# Calculated estimated Vickers hardness, longitudinal speed of sound, Poisson's ratio and bulk modulus for crystals of space group Pm

Estimated Vickers hardness, longitudinal speed of sound, Poisson's ratio and bulk modulus were calculated for 15 crystals of space group Pm with r2SCAN in VASP and are collected below.

```
crystal	estimated Vickers hardness (GPa)	longitudinal speed of sound (km/s)	Poisson's ratio	bulk modulus (GPa)
AlInSbAs	4.6	4.441	0.271	56.0
In4AsP3	4.9	4.704	0.286	65.5
Al3GaSb3As	5.2	4.881	0.255	59.4
GaIn3P4	5.8	5.163	0.273	71.5
AlGaSbAs	5.8	4.917	0.244	62.2
AlGaSbP	5.9	5.310	0.254	66.5
Al3GaSbAs3	6.1	5.388	0.254	68.7
GaAl3As4	6.7	5.744	0.253	75.5
Al4AsP3	7.4	7.488	0.263	87.1
Al3GaAs2P2	7.5	6.536	0.250	82.7
Al3GaP4	7.8	7.550	0.256	89.2
Ga4AsP3	8.3	5.944	0.232	84.0
Si7Sn	9.1	7.433	0.219	86.8
Si7Ge	10.2	8.194	0.212	94.3
AlIn3N4	10.4	6.271	0.305	154.1
```

Where the bulk modulus is higher, the estimated Vickers hardness is mostly higher too. Counterexample: bulk modulus of Al4AsP3 is higher than that of Ga4AsP3 (87.1 GPa, 84.0 GPa), yet the estimated Vickers hardness of Al4AsP3 is lower (7.4 GPa, 8.3 GPa). Averaged over the 5 crystals that contain antimony, the estimated Vickers hardness is 5.5 GPa. Over the rest it is 7.8 GPa.